### Calculated band gaps for crystals that contain lithium

Here we compare 15 crystals that contain lithium. We calculate their band gaps with revPBE, using SIESTA. All structures here are relaxed beforehand with PBEsol. The column of mean atomic mass needs no calculation. We read it off the formula.

```
crystal      structure  mean atomic mass (u)  band gap (eV)
Li2TiO3           C2/c                  18.3           2.53
NaLiAsPN4          I-4                  24.0           4.10
LiMg14Ti          Amm2                  24.7           0.00
LiMg14Ga          Amm2                  26.1           0.00
LiMg14Zr          Amm2                  27.4           0.00
LiMg14Sn          Amm2                  29.1           0.00
LiMg14Hf          Amm2                  32.9           0.00
Li2TaNbO6           R3                  38.4           3.46
LiNbS3             R3c                  39.2           0.62
SrLi2TaNbO7     P4/mmm                  40.6           1.57
SrLi2TaNbO7       I4mm                  40.6           1.58
SrLi2Ta2O7      I4/mmm                  47.9           2.18
LiY3TeSeS3         P-6                  64.0           1.61
Li3Zr2Ir3B         R3m                  87.9           0.00
K2LiBiI6         Fm-3m                 105.6           1.89
```

Splitting the table, we find a mean band gap of 0.00 eV among the 5 crystals that contain magnesium and 1.95 eV among the remaining ones. Here the band gap gives no clear guide to the mean atomic mass.

Calculations of this kind do not tell us whether all of these crystals can be made. Some of them exist only on paper.